Band gaps of crystals of three elements

I ran G0W0@PBE calculations in ABINIT for 18 crystals of three elements and collected their band gaps in the table below. Structural relaxation was done separately, with PBE, before the calculations reported here. The column with the mean atomic mass comes from the formula alone.

```
crystal      structure  band gap (eV)  mean atomic mass (u)
LiMgN     half-Heusler          3.450                    15
SnCO4              I-4          4.692                    32
AlAsN2            P3m1          0.313                    32
NbGaO4            Cmmm          2.769                    38
YNbO4            P-4m2          2.755                    41
InAlN2           P-4m2          1.821                    42
InAlN2            P3m1          1.532                    42
ZrSnO4           P-4m2          2.834                    46
LiBeSb        P6_3/mmc          1.473                    46
SrZn2N2          P-3m1          0.730                    49
PbTiO3             R3m          3.953                    61
Al2SbAs           P3m1          0.730                    63
Na3I2Br          P-3m1          5.307                    67
ZnCd2Se3          P3m1          1.112                    88
TiPtSi    half-Heusler          1.287                    90
Sr3SnSe           P3m1          0.650                    92
InAlSb2           P3m1          0.729                    96
CsInI2           P-3m1          3.680                   125
```

I see no clear relation between band gap and mean atomic mass in this table. Na3I2Br has the largest band gap in the table, at 5.307 eV, and AlAsN2 the smallest band gap, at 0.313 eV.